# Crystals of space group Fmm2, computed band gaps

This table holds calculated band gaps for 9 crystals of space group Fmm2. The calculations used PBE0@PBE as implemented in GPAW 26.7.0. All structures had been relaxed with PBE prior to the calculations. Mean atomic mass: from the formula, not computed.

| crystal | band gap (eV) | mean atomic mass (u) |
|---|---|---|
| Si3CO8 | 7.91 | 18.69 |
| ZrSi3O8 | 7.28 | 25.29 |
| Si3SnO8 | 6.00 | 27.58 |
| MgZnCd2Se2S2 | 2.83 | 67.07 |
| Zn2Cd2SeS3 | 2.78 | 66.34 |
| Zn2Cd2Se3S | 2.37 | 78.07 |
| Ca2Cd2SbAsI2 | 2.37 | 94.43 |
| Cs2Au2I3Cl3 | 2.30 | 114.68 |
| Cs2Au2Br3Cl3 | 1.95 | 100.58 |

The largest band gap belongs to Si3CO8, at 7.91 eV. The smallest band gap belongs to Cs2Au2Br3Cl3, at 1.95 eV. A higher mean atomic mass mostly goes with a smaller band gap in this table. Compare MgZnCd2Se2S2 and Zn2Cd2SeS3: mean atomic mass 67.07 u against 66.34 u, band gap 2.83 eV against 2.78 eV. Despite the higher mean atomic mass, MgZnCd2Se2S2 has the larger band gap.